The table lists the effective electron mass and formation energy of 18 crystals that contain hafnium, calculated with PBE in Quantum ESPRESSO 7.5. Unlike the other values, the mean atomic mass was not calculated but taken from the formula.

| crystal | mean atomic mass (u) | electron mass (mₑ) | formation energy (eV/atom) |
|---|---|---|---|
| HfSi4C5 (R3m) | 35 | 0.93 | −0.1447 |
| HfPtGe (half-Heusler) | 149 | 0.24 | −0.9711 |
| ZrHf3S8 (P-4m2) | 74 | 0.49 | −1.3179 |
| HfSnPb2O6 (R3m) | 81 | 0.36 | −1.9264 |
| HfMoPbO6 (F-43m) | 64 | 0.50 | −2.2493 |
| Sr2HfPbO6 (Amm2) | 66 | 0.24 | −2.4683 |
| ZrHfPb2O6 (P4mm) | 78 | 0.34 | −2.5142 |
| ZrHfGe2O8 (I-4m2) | 45 | 0.49 | −2.5545 |
| Hf2SiSnO8 (P2) | 53 | 1.70 | −2.7389 |
| Sr2HfGeO6 (Fm-3m) | 52 | 0.37 | −2.8048 |
| HfSiO4 (P-42_1m) | 45 | 1.67 | −2.9070 |
| CaHfAl2O6 (Imm2) | 37 | 1.16 | −3.0825 |
| Sr3Hf2O7 (I4/mmm) | 61 | 0.52 | −3.2442 |
| ZrHf2TiO8 (P-4m2) | 52 | 1.33 | −3.2813 |
| Ba2CaHf3O9 (P4/mmm) | 66 | 0.50 | −3.3229 |
| Zr3Hf2O10 (I4/mmm) | 53 | 0.92 | −3.4042 |
| ZrHfO4 (Pc) | 56 | 1.61 | −3.4489 |
| ZrHf3O8 (C222) | 63 | 0.66 | −3.4689 |

The mean atomic mass and the effective electron mass tend to move in opposite directions, a higher mean atomic mass usually being accompanied by a smaller effective electron mass. An exception is seen for ZrHfO4 and ZrHfGe2O8: ZrHfO4 has the higher mean atomic mass of the two (56 u against 45 u), yet its effective electron mass is larger (1.61 mₑ against 0.49 mₑ). For Hf2SiSnO8 (53 u) and Sr2HfGeO6 (52 u), the mean atomic mass is nearly the same, whereas the effective electron mass is 1.70 mₑ for the former and 0.37 mₑ for the latter. Among the 3 crystals that contain silicon, the effective electron mass averages 1.43 mₑ, against 0.65 mₑ among the others.